Computed surface energy, electron affinity, minimum direct gap and ionisation energy for films that contain arsenic

The table gives the surface energy, electron affinity, minimum direct gap and ionisation energy calculated for 7 films that contain arsenic. The calculations were performed with Quantum ESPRESSO 7.5 at the PBEsol level.

```
crystal,crystal structure,film,surface energy (J/m²),electron affinity (eV),minimum direct gap (eV),ionisation energy (eV)
Ga2In2As3P(010),Cm,10.3 Å,0.56,4.20,0.93,4.974
In3As2P(100),Imm2,8.5 Å,0.58,4.05,0.97,5.017
GaAs(10-10),wurtzite,6.9 Å,0.57,3.94,1.11,4.983
GaIn2As2P(010),Cm,8.3 Å,0.61,3.93,1.12,5.048
Ga3In2As4P(11-20),R3m,8.2 Å,0.61,3.99,1.17,5.037
Al2Ga3Sb4As(010),Cm,4.3 Å,0.50,3.80,1.37,5.034
In2AsP(11-20),P3m1,4.2 Å,0.47,3.62,1.82,5.442
```

A tendency for the minimum direct gap to be larger in crystals whose ionisation energy is higher can be seen in the table. A deviation is observed for GaIn2As2P(010) compared with Al2Ga3Sb4As(010). Its ionisation energy is higher (5.048 eV against 5.034 eV), but its minimum direct gap (1.12 eV) is smaller than that of Al2Ga3Sb4As(010) (1.37 eV). Of all entries, In2AsP(11-20) shows the highest ionisation energy (5.442 eV) and Ga2In2As3P(010) the lowest (4.974 eV). Although In3As2P(100) and Al2Ga3Sb4As(010) have nearly equal values of the ionisation energy, 5.017 eV and 5.034 eV, the minimum direct gap is 0.97 eV for In3As2P(100) and 1.37 eV for Al2Ga3Sb4As(010).